Films with (100) faces: work function, density of states near the Fermi level and mean nearest-neighbour distance

The work function, density of states near the Fermi level and mean nearest-neighbour distance of 9 films with (100) faces were obtained from PBEsol calculations run in Quantum ESPRESSO, and the results are tabulated here.

| crystal | crystal structure | film | work function (eV) | DOS within 0.2 eV of the Fermi level (states/eV per atom) | mean nearest-neighbour distance (Å) |
|---|---|---|---|---|---|
| MnCoB2(100) | Pmn2_1 | 9.0 Å | 5.095 | 0.505 | 1.9332 |
| Nb3B2(100) | P4/mbm | 6.2 Å | 3.985 | 0.835 | 2.1249 |
| TaNbN2(100) | Imm2 | 7.3 Å | 4.285 | 0.526 | 2.1282 |
| Zr2N(100) | rutile | 8.1 Å | 3.340 | 1.048 | 2.2106 |
| MnFe6(100) | C2/m | 13.1 Å | 4.405 | 1.102 | 2.3970 |
| PdSe2(100) | Pa-3 | 12.4 Å | 4.907 | 0.462 | 2.4584 |
| NiPtMo(100) | Imm2 | 5.4 Å | 4.864 | 0.787 | 2.4940 |
| W4Mo(100) | C2/m | 6.4 Å | 4.460 | 1.021 | 2.6058 |
| Ni2Ir3W5(100) | – | 11 Å, Ni at the surface | 4.763 | 0.780 | 2.6181 |

In most cases, a larger work function went with a lower density of states near the Fermi level. The tendency did not hold for MnFe6(100) and Nb3B2(100). MnFe6(100) had a work function of 4.405 eV and a density of states near the Fermi level of 1.102 states/eV per atom, while Nb3B2(100) had 3.985 eV and 0.835 states/eV per atom, so the larger work function came with the higher density of states near the Fermi level.